The 8 crystals of space group P6_3mc that contain nitrogen in the following table are characterised by their Poisson's ratio and elastic constant C11, each value being the result of a calculation with PBEsol in VASP.

\begin{tabular}{lrr}
\hline
crystal & Poisson's ratio & C11 (GPa) \\
\hline
LiRuN & 0.35 & 282 \\
LiFeN & 0.31 & 299 \\
CuTeCN & 0.35 & 52 \\
Ga4SbN3 & 0.31 & 151 \\
CuSeCN & 0.36 & 53 \\
LiCSN & 0.36 & 17 \\
NaSnN & 0.25 & 162 \\
MoN & 0.24 & 584 \\
\hline
\end{tabular}

A tendency can be seen between the two properties, in that a higher elastic constant C11 usually comes with a lower Poisson's ratio. The tendency does not hold everywhere. Compared with Ga4SbN3, LiRuN has the higher elastic constant C11 (282 GPa against 151 GPa) but a Poisson's ratio that is higher, 0.35 against 0.31. Grouping the crystals shows a mean elastic constant C11 of 41 GPa for the 3 that contain carbon, set against 296 GPa for all the others.